Densities of states near the Fermi level of crystals that contain gold

Calculated values only: densities of states near the Fermi level of 14 crystals that contain gold, obtained with FLEUR at the revPBE level. The crystal structures were relaxed beforehand with PBEsol. Mean atomic masses come from the formulas, not from the calculations.

| crystal | DOS within 0.2 eV of the Fermi level (states/eV per atom) | mean atomic mass (u) |
|---|---|---|
| Au2SnBi (P-6m2) | 0.419 | 180.4 |
| AuSn4 (Ccce) | 0.438 | 134.4 |
| In4CuAuSn4 (C2) | 0.403 | 119.5 |
| AuHg3 (Cu3Au type) | 0.397 | 199.7 |
| Ag3Au (P6_3/mmc) | 0.295 | 130.1 |
| In2Cu3Au (P-6m2) | 0.211 | 102.9 |
| In4AgAuSn4 (C2) | 0.423 | 123.9 |
| In2AgAuSn6 (C2) | 0.401 | 124.7 |
| CuAuSn2 (Pnnm) | 0.324 | 124.5 |
| In2Cu2Ag2Au3 (P3m1) | 0.272 | 129.3 |
| CdAu (CsCl type) | 0.247 | 154.7 |
| Zn4Cu2AuPt (Pmmm) | 0.267 | 97.6 |
| Zn4Ag2AuPt (Pmmm) | 0.288 | 108.7 |
| In2Ni3Au (P-6m2) | 0.574 | 100.4 |

Within this set, the density of states near the Fermi level cannot be read off from the mean atomic mass. Of all entries, In2Ni3Au has the highest density of states near the Fermi level (0.574 states/eV per atom) and In2Cu3Au the lowest (0.211 states/eV per atom). Averaged over the 5 crystals that contain copper, the density of states near the Fermi level is 0.295 states/eV per atom, against 0.387 states/eV per atom for the rest.